**Comparing electron affinity and ionisation energy across films that contain tin**

All of the numbers in the following table come from calculations with r2SCAN, run in VASP. They give the electron affinity and ionisation energy of 9 films that contain tin. The geometry of each crystal was taken from a previous relaxation, which used PBE as its method.

```
crystal          crystal structure                    film  electron affinity (eV)  ionisation energy (eV)
Si2Ge3Sn(11-20)               P3m1         6.2 Å, H-capped                   3.231                     4.9
SnPbSeS(11-20)                 R3m                   8.5 Å                   3.426                     4.7
Sn2SeS(100)                 Pmn2_1                   8.2 Å                   4.093                     5.3
SnS(010)                      Pnma                   6.0 Å                   4.339                     5.3
Zr2SnO6(010)                     –  8 Å, Sn at the surface                   4.100                     6.1
SnPb4Se5(11-20)               R-3m                   6.6 Å                   3.998                     4.1
Si3Sn(11-20)                  P3m1        12.2 Å, H-capped                   3.486                     4.6
Cs2SnCl6(100)                Fm-3m                  11.4 Å                   4.394                     7.5
SnSiO4(100)                     C2                   9.9 Å                   7.115                     7.1
```

If we sort the table by electron affinity, SnSiO4(100) comes out on top with 7.115 eV, and Si2Ge3Sn(11-20) sits at the bottom with 3.231 eV. The ionisation energy and the electron affinity generally go up together here: where the ionisation energy is higher, the electron affinity is usually larger too. The comparison of Si2Ge3Sn(11-20) with SnPb4Se5(11-20) goes against the trend. Although Si2Ge3Sn(11-20) has the higher ionisation energy of the two, 4.9 eV rather than 4.1 eV, its electron affinity is smaller: 3.231 eV against 3.998 eV.